**Comparing maximum zone-centre phonon frequency without LO shift, density and lattice parameter a across crystals of space group P-3m1 that contain oxygen**

We calculated the maximum zone-centre phonon frequency without LO shift, density and lattice parameter a of 10 crystals of space group P-3m1 that contain oxygen with PET-OMat-S+D3(BJ). The calculations were run in UPET 0.3.1. The results are in the table. The column with the mean atomic mass needs no calculation. The formula is enough to find it.

| crystal | mean atomic mass (u) | max. phonon at Γ, no LO shift (cm⁻¹) | density (g/cm³) | a (Å) |
|---|---|---|---|---|
| Y2SO2 | 48 | 458.36 | 4.96 | 3.77 |
| Mg2SiO4 | 20 | 963.74 | 3.19 | 5.94 |
| RbK3Cr2O8 | 31 | 946.68 | 2.74 | 5.99 |
| MgMn2O8 | 24 | 1012.97 | 2.81 | 5.63 |
| La2SO2 | 68 | 400.57 | 5.85 | 4.03 |
| Gd2SO2 | 76 | 430.16 | 7.44 | 3.84 |
| K3LiCr2O8 | 25 | 960.82 | 2.85 | 5.69 |
| K3Cr2CuO8 | 29 | 952.51 | 3.35 | 5.66 |
| K3Cr2AgO8 | 33 | 953.35 | 3.39 | 5.85 |
| La2O3 | 65 | 437.58 | 6.68 | 3.92 |

The maximum zone-centre phonon frequency without LO shift is highest for MgMn2O8, at 1012.97 cm⁻¹. It is lowest for La2SO2, at 400.57 cm⁻¹. There is a trend in the table. Crystals with a higher mean atomic mass tend to have a lower maximum zone-centre phonon frequency without LO shift. MgMn2O8 and Mg2SiO4 go against this trend. The mean atomic mass of MgMn2O8 is higher (24 u against 20 u). But its maximum zone-centre phonon frequency without LO shift is higher (1012.97 cm⁻¹ against 963.74 cm⁻¹). 3 crystals in the table contain sulfur. Their mean maximum zone-centre phonon frequency without LO shift is 429.70 cm⁻¹. The other crystals have a mean maximum zone-centre phonon frequency without LO shift of 889.66 cm⁻¹.

Not all of these crystals may be possible to make. Calculations like these cannot tell. Some exist only on paper.